### Results for crystals of space group P3m1: elastic constant C12, maximum zone-centre phonon frequency without LO shift and elastic constant C11

The elastic constant C12, maximum zone-centre phonon frequency without LO shift and elastic constant C11 of 12 crystals of space group P3m1 were computed with MACE-MPA-0. MACE was used for all runs, and the table shows the results.

| crystal | C12 (GPa) | max. phonon at Γ, no LO shift (cm⁻¹) | C11 (GPa) |
|---|---|---|---|
| W3MoB8 | 159.7 | 866.5 | 614.0 |
| MoSi4C5 | 101.2 | 836.0 | 376.4 |
| VAlC2 | 206.7 | 771.3 | 290.4 |
| HfCdSb2 | 40.3 | 144.5 | 35.7 |
| ZnBeS2 | 53.5 | 516.5 | 128.9 |
| CrWMoN3 | 292.8 | 556.5 | 599.1 |
| Al3AsP2 | 64.9 | 430.2 | 157.2 |
| Ta2V3CN4 | 200.9 | 492.9 | 458.6 |
| TaRuCN | 67.1 | 408.6 | 214.7 |
| NaLiNbO2 | 69.2 | 479.3 | 186.1 |
| LiSbS2 | 45.2 | 326.4 | 39.8 |
| In2Ni2Au | 90.9 | 203.6 | 148.0 |

The highest maximum zone-centre phonon frequency without LO shift belongs to W3MoB8, at 866.5 cm⁻¹. The lowest belongs to HfCdSb2, at 144.5 cm⁻¹. Crystals with a higher maximum zone-centre phonon frequency without LO shift mostly have a higher elastic constant C11 as well. An exception to the trend: ZnBeS2 has a higher maximum zone-centre phonon frequency without LO shift than TaRuCN (516.5 cm⁻¹ against 408.6 cm⁻¹), but a lower elastic constant C11 (128.9 GPa against 214.7 GPa). The mean maximum zone-centre phonon frequency without LO shift is 753.0 cm⁻¹ for the 3 crystals that contain molybdenum, and 419.3 cm⁻¹ for the others.